Degree of spin polarisation near the Fermi level and lattice parameter b calculated for crystals of space group Pmmm that contain platinum

Calculations with PBE in the unnamed plane-wave code provided the degree of spin polarisation near the Fermi level and lattice parameter b of the 9 crystals of space group Pmmm that contain platinum listed here.

```
crystal,degree of spin polarisation (%),b (Å)
CoNiPdPt,70.51,3.82
Co2PdPt,70.27,3.74
CoAgPdPt,69.57,3.90
Ni2PdPt,66.40,3.62
Fe2Ni5Pt,56.44,3.62
Fe2PdPt,50.42,3.76
Fe5Ni4Pt,43.08,3.60
MnCoPdPt,32.97,3.84
CoPdPtRu,14.84,3.81
```

- In this set, Fe5Ni4Pt has the smallest lattice parameter b, 3.60 Å, and CoAgPdPt the largest, 3.90 Å.
- In this table, the lattice parameter b and the degree of spin polarisation near the Fermi level show no clear relation.
- The mean lattice parameter b is 3.82 Å for the 5 crystals that contain cobalt and 3.65 Å for all others.

The calculations leave open whether all of these crystals can be made. Some of them have only been proposed on paper.